VASP calculations with PBEsol supplied the Debye temperature and minimum optical phonon frequency of the 8 crystals of space group Pa-3 tabulated below.

```
crystal,elastic Debye temperature (K),min. optical phonon at Γ (cm⁻¹)
SiO2,1202.02,321
NiP2,630.13,160
OsS2,529.96,142
OsSe2,411.30,121
OsTe2,343.69,98
PbO2,342.29,-40
AlSb,282.67,53
PdSe2,225.59,62
```

Between PdSe2, at 225.59 K, and SiO2, at 1202.02 K, lie all other Debye temperatures of the table. A higher minimum optical phonon frequency goes, on the whole, with a higher Debye temperature. Compared with PbO2, PdSe2 has a higher minimum optical phonon frequency, 62 cm⁻¹ against -40 cm⁻¹. Even so, its Debye temperature of 225.59 K is lower than that of PbO2, 342.29 K. By convention, imaginary phonon frequencies are listed in the table as negative numbers. Any such value indicates that the structure is unstable in this form.